# Calculated density of states near the Fermi level and Fermi velocity for crystals that contain tungsten

The data set contains 13 crystals that contain tungsten. For each, the density of states near the Fermi level and Fermi velocity were calculated with TPSS, using Quantum ESPRESSO 7.5. Structural relaxation was carried out separately, with r2SCAN, before the properties were computed.

| crystal | structure | DOS within 0.2 eV of the Fermi level (states/eV per atom) | mean Fermi velocity (×10⁵ m/s) |
|---|---|---|---|
| AlWN2 | P3m1 | 0.676 | 2.363 |
| WP | zinc blende | 1.379 | 3.512 |
| TaW3 | Cu3Au type | 1.356 | 3.690 |
| RuW3 | P2/m | 0.857 | 4.479 |
| WSi2 | fluorite | 0.738 | 5.001 |
| WP | rock salt | 1.023 | 5.559 |
| TiWSi2 | Pmm2 | 0.399 | 5.959 |
| WMo | CsCl type | 0.519 | 6.290 |
| WP | WC type | 0.399 | 6.613 |
| WMo | R-3m | 0.754 | 6.792 |
| WP | NiAs type | 0.378 | 6.846 |
| WN | WC type | 0.513 | 7.080 |
| WSi2 | P6/mmm | 0.428 | 7.782 |

Of the crystals listed, WP (zinc blende) has the highest density of states near the Fermi level (1.379 states/eV per atom) and WP (NiAs type) the lowest (0.378 states/eV per atom). A higher density of states near the Fermi level goes, for most of the crystals, with a lower Fermi velocity.

One case that departs from this is WP (rock salt), whose density of states near the Fermi level of 1.023 states/eV per atom exceeds the 0.676 states/eV per atom of AlWN2, while its Fermi velocity of 5.559 ×10⁵ m/s is higher than the 2.363 ×10⁵ m/s of AlWN2. Another exception is found for WMo (R-3m) and TiWSi2. Of the two, WMo (R-3m) has the higher density of states near the Fermi level, at 0.754 states/eV per atom against 0.399 states/eV per atom, while its Fermi velocity (6.792 ×10⁵ m/s) is higher than that of TiWSi2 (5.959 ×10⁵ m/s).